Calculations with r2SCAN+rVV10 in VASP 6.6.1 supplied the density of states near the Fermi level, formation energy and lattice parameter c shown for the 7 crystals of the NiAs type in this table.

| crystal | DOS within 0.2 eV of the Fermi level (states/eV per atom) | formation energy (eV/atom) | c (Å) |
|---|---|---|---|
| NiS | 0.6 | −0.4367 | 5.199 |
| NiSe | 0.6 | −0.2897 | 5.239 |
| NiTe | 0.6 | −0.1830 | 5.271 |
| GeS | 0.1 | −0.1250 | 6.719 |
| NiBi | 0.6 | 0.0013 | 5.225 |
| GeTe | 0.1 | 0.0429 | 7.272 |
| BS | 0.2 | 0.8656 | 5.413 |

On the whole, the lattice parameter c runs against the density of states near the Fermi level. Where the density of states near the Fermi level is higher, the lattice parameter c is usually smaller. At 7.272 Å, the lattice parameter c of GeTe is the largest listed, whereas that of NiS, at 5.199 Å, is the smallest. For NiS 5.199 Å, NiSe 5.239 Å, NiTe 5.271 Å, the lattice parameter c climbs at every step as the changing element moves further down its group. Taking only the 4 crystals that contain nickel, the lattice parameter c averages 5.233 Å, whereas the others average 6.468 Å.